Density, volume per atom and formation energy for a set of crystals that contain niobium

The density, volume per atom and formation energy of 10 crystals that contain niobium were computed with SevenNet, using SevenNet-l3i5, and are shown in the following table.

```
crystal     structure  density (g/cm³)  volume per atom (Å³)  formation energy (eV/atom)
Li6TaNbO16         C2              3.5                11.391                       -1.35
NbSiC2         P6_3mc              4.9                12.352                        0.05
NbO2         I4_1/amd              5.5                12.528                       -2.40
NaNbO3            R-3              4.0                13.471                       -2.43
Nb2O5            Cmmm              4.4                14.438                       -2.51
NbIr           P4/mmm             14.6                16.212                       -0.49
CsLaNb2O7      P4/mmm              5.2                16.386                       -2.76
NbMo3            Cmmm              9.6                16.402                       -0.07
Hf3NbS8         P-4m2              6.0                20.420                       -1.14
Nb4AlTe8        F-43m              6.6                27.578                       -0.47
```

The largest volume per atom in the table belongs to Nb4AlTe8, at 27.578 Å³. The smallest belongs to Li6TaNbO16, at 11.391 Å³. On the whole, a higher density goes together with a larger volume per atom in this table.

One exception is NbIr. Its density is higher than that of Hf3NbS8 (14.6 g/cm³ against 6.0 g/cm³), and still its volume per atom, at 16.212 Å³, is smaller than that of Hf3NbS8, at 20.420 Å³. The relation used throughout is simple: density equals mean atomic mass over volume per atom. For mass in u and volume in Å³, the quotient times 1.6605 is the density in g/cm³. If we separate the 5 crystals that contain oxygen from the rest, their mean volume per atom is 13.643 Å³, against 18.593 Å³ for the rest.